We calculated the effective electron mass and band gap of 6 crystals that contain phosphorus with optB88-vdW. The calculations were run in CP2K 2026.2. The results are in the table. The structures used here come from an earlier relaxation with PBE. Unlike the other columns, the mean atomic mass is not calculated. It is taken from the formula.

| crystal | structure | electron mass (mₑ) | band gap (eV) | mean atomic mass (u) |
|---|---|---|---|---|
| AlPO4 | P3_121 | 0.54 | 5.60 | 20.33 |
| K3GaP2 | C2/c | 0.33 | 1.16 | 41.49 |
| Al2Ga2PN3 | Fmm2 | 0.22 | 1.16 | 33.30 |
| Al4In3As2P5 | Cm | 0.11 | 1.07 | 54.08 |
| Al4PN3 | Pm | 0.25 | 0.62 | 22.62 |
| Al6Sb2As3P | P3m1 | 0.14 | 0.41 | 55.10 |

- AlPO4 has the largest band gap in the table, at 5.60 eV. Al6Sb2As3P has the smallest band gap, at 0.41 eV.
- In most cases, a larger band gap goes with a larger effective electron mass. There may be exceptions.
- Al2Ga2PN3 and Al4PN3 go against this trend. The band gap of Al2Ga2PN3 is larger (1.16 eV against 0.62 eV). But its effective electron mass is smaller (0.22 mₑ against 0.25 mₑ).